# Densities of states near the Fermi level in a set of crystals of space group Pmn2_1

The following table holds calculated values. It gives the densities of states near the Fermi level for 10 crystals of space group Pmn2_1. The calculations used LDA (VWN) in FLEUR. The geometries come from an earlier relaxation with PBE, a separate method. The column for mean atomic mass needs no calculation. It is taken from the chemical formula. Whether each of these crystals can be made is not shown by these calculations. Some have so far existed only on paper.

```
crystal   mean atomic mass (u)  DOS within 0.2 eV of the Fermi level (states/eV per atom)
Al2NiPt                   76.9                                                      0.355
HfNiSi2                   73.3                                                      0.284
TiNiSi2                   40.7                                                      0.361
ZrNiSi2                   51.5                                                      0.293
NiPdB                     58.6                                                      0.341
ZnNiB                     45.0                                                      0.350
HfTaSiGe                 115.0                                                      0.531
NiAuB                     88.8                                                      0.192
NiPdSiGe                  66.5                                                      0.280
PdPtSiGe                 100.6                                                      0.247
```

- The highest density of states near the Fermi level belongs to HfTaSiGe. The lowest density of states near the Fermi level belongs to NiAuB.
- No clear link between the density of states near the Fermi level and the mean atomic mass appears in this table.
- Al2NiPt has a density of states near the Fermi level of 0.355 states/eV per atom, close to the 0.361 states/eV per atom of TiNiSi2. Its mean atomic mass of 76.9 u is clearly apart from the 40.7 u of TiNiSi2.
- In the series TiNiSi2 0.361 states/eV per atom, ZrNiSi2 0.293 states/eV per atom, HfNiSi2 0.284 states/eV per atom, one element is replaced by the next one down its group. The density of states near the Fermi level decreases with each step.